### Crystals that contain nickel: formation energy and maximum atomic spin moment

The following table gives the calculated formation energy and maximum atomic spin moment for each of 11 crystals that contain nickel. All values were obtained with PBE+U in VASP 6.6.1.

```
crystal       structure  formation energy (eV/atom)  max. spin moment of an atom (μB)
Cs3NiCuO4          Cmcm                      −1.286                              0.00
Na6Li2Ni5O10         Cm                      −1.383                              1.08
Li2Ni3WO8        P6_3mc                      −1.696                              1.51
NiSeO3F          P2_1/c                      −1.341                              1.74
MgNiGeO4           Imma                      −2.189                              1.77
V4Ni2O9F3          Amm2                      −2.290                              1.79
Sr2NiOsO6          I4/m                      −2.241                              1.82
Li2V3NiO10           Pm                      −2.056                              2.00
Li4MnNi3O8         R-3m                      −1.730                              3.10
VMn3Ni2O8          C2/m                      −1.912                              4.58
Gd2MgCo6Ni3         R3m                      −0.171                              7.06
```

No consistent connection between the maximum atomic spin moment and the formation energy can be discerned in these data. A comparison of NiSeO3F and MgNiGeO4 is instructive. Their maximum atomic spin moments nearly coincide, at 1.74 μB and 1.77 μB, while their formation energies are −1.341 eV/atom and −2.189 eV/atom. Of the crystals in the table, Gd2MgCo6Ni3 has the largest maximum atomic spin moment, at 7.06 μB, and Cs3NiCuO4 the smallest, at 0.00 μB. These calculations say nothing about whether all of the crystals can be made. Some are purely hypothetical and exist only on paper.